## Electron affinity, band gap and ionisation energy of films with (11-20) faces

Below are 7 films with (11-20) faces with their electron affinity, band gap and ionisation energy, each calculated with vdW-DF-cx using VASP. Structure relaxation was done separately, with PBE.

```
crystal            crystal structure   film  electron affinity (eV)  band gap (eV)  ionisation energy (eV)
CdS(11-20)                 NiAs type  7.6 Å                     4.9          1.469                    6.33
BaGeF6(11-20)                   R-3m  7.5 Å                     3.4          5.733                    9.18
MgSnAs2(11-20)                   R3m  8.7 Å                     4.6          0.555                    5.19
SrMgTeSe(11-20)                  R3m  8.7 Å                     2.9          1.756                    4.67
LaYO3(11-20)                    P3m1  7.6 Å                     1.9          2.432                    4.30
AlIn2P3(11-20)                  P3m1  8.2 Å                     4.1          1.442                    5.51
AlGa2Sb2As(11-20)               P3m1  6.5 Å                     4.8          0.196                    4.95
```

The electron affinity tends to be smaller where the band gap is larger. Compare CdS(11-20) and MgSnAs2(11-20): the band gap is 1.469 eV against 0.555 eV, the electron affinity 4.9 eV against 4.6 eV, so CdS(11-20) combines a larger band gap with an electron affinity that is larger. The largest electron affinity belongs to CdS(11-20), the smallest to LaYO3(11-20).